The following table gathers calculated change in volume per atom, distance to the site's neighbours and substitution energy for 14 antimony-doped crystals that contain silicon. The calculations were performed in the unnamed code at the PBEsol level.

```
crystal     crystal structure                      defect  change in volume (%)  mean distance to neighbours (Å)  substitution energy (eV)
Si2Sn                      Cm  Sb-doped, cell of 36 atoms                −0.028                           2.6611                       0.4
Si7Ge                      R3  Sb-doped, cell of 32 atoms                 1.241                           2.6039                       0.5
Si3Ge4Sn                P-43m  Sb-doped, cell of 32 atoms                −0.073                           2.6166                       0.6
SiGe3Sn2                 P3m1  Sb-doped, cell of 24 atoms                 2.524                           2.7418                       0.6
Si5Ge6Sn                   C2  Sb-doped, cell of 48 atoms                 0.025                           2.6468                       0.6
Si2Ge3Sn                   Cm  Sb-doped, cell of 36 atoms                 1.158                           2.6113                       0.8
PdSi                     Pnma  Sb-doped, cell of 32 atoms                 2.350                           2.7057                       1.1
NbWSi3Ge                   Pm  Sb-doped, cell of 24 atoms                 2.618                           2.7614                       1.5
Pd2Pt2SiGe                 Cm  Sb-doped, cell of 36 atoms                 2.151                           2.6374                       1.7
CoNi2Si6                 Immm  Sb-doped, cell of 36 atoms                 2.712                           2.4310                       2.1
NiSi                    P2_13  Sb-doped, cell of 32 atoms                 3.419                           2.5712                       2.4
SiGe3O8                    C2  Sb-doped, cell of 24 atoms                 5.822                           1.9886                       2.4
MgCdSiSnO6                 R3  Sb-doped, cell of 40 atoms                 5.202                           2.2982                       6.3
WSi2                   I4/mmm  Sb-doped, cell of 48 atoms                 2.338                           2.7564                       7.0
```

- The change in volume per atom ranges from −0.073 % for Sb-doped Si3Ge4Sn to 5.822 % for Sb-doped SiGe3O8.
- The substitution energy and the change in volume per atom broadly rise together: where the one is higher, the other is usually larger as well.
- Compare Sb-doped WSi2 with Sb-doped CoNi2Si6: the substitution energy is higher for Sb-doped WSi2 (7.0 eV, against 2.1 eV), whereas the change in volume per atom is smaller (2.338 %, against 2.712 %).
- A similar departure is seen for Sb-doped Pd2Pt2SiGe relative to Sb-doped SiGe3Sn2: with a substitution energy of 1.7 eV against 0.6 eV, Sb-doped Pd2Pt2SiGe has the higher value, and yet its change in volume per atom is smaller, 2.151 % compared with 2.524 % for Sb-doped SiGe3Sn2.

The defects are neutral, and their energies refer to atoms exchanged with the pure elements.